# Band gaps in a set of crystals that contain aluminium

The table below lists the band gaps of 6 crystals that contain aluminium, as calculated with TPSS in VASP. Before the calculations, the structures were relaxed with PBEsol. Unlike the other columns, the mean atomic mass is determined by the formula alone and was not calculated.

```
crystal	structure	mean atomic mass (u)	band gap (eV)
Ta3AlC2	P6_3/mmc	99.0	0.0
MnAl5Co2PtIr	Pm	69.5	0.0
AlFeBi2O6	C2/m	59.7	0.0
Al3SbAs2	Imm2	58.8	1.1
Al2In3P5	Cm	55.3	1.3
AlCuO2	P6_3/mmc	30.6	2.0
```

A higher mean atomic mass is usually accompanied by a smaller band gap in this table.